### Calculated lattice parameter a, band gap and density of crystals of space group P-42m

The table lists the lattice parameter a, band gap and density of 6 crystals of space group P-42m, calculated with PBE+D3(BJ) in VASP.

```
crystal,a (Å),band gap (eV),density (g/cm³)
ZnGa2S4,5.1699,2.13,3.88
Cu2WS4,5.3837,1.25,4.98
Au2WS4,5.7125,0.73,6.98
CdHg3Br8,5.9120,1.49,5.64
CdHg3Cl8,5.9780,1.82,4.95
CdHg3I8,6.2314,1.23,5.95
```

Au2WS4 has the highest density in the table (6.98 g/cm³), ZnGa2S4 the lowest density (3.88 g/cm³). Where the band gap is larger, the density is mostly lower.

CdHg3Br8 and Cu2WS4 run against the tendency. CdHg3Br8 has the larger band gap, 1.49 eV against 1.25 eV, yet the higher density, 5.64 g/cm³ against 4.98 g/cm³. Series with one element going down a group: CdHg3Cl8 4.95 g/cm³, CdHg3Br8 5.64 g/cm³, CdHg3I8 5.95 g/cm³. The density rises throughout. Band gaps calculated with PBE+D3(BJ) are usually smaller than measured ones.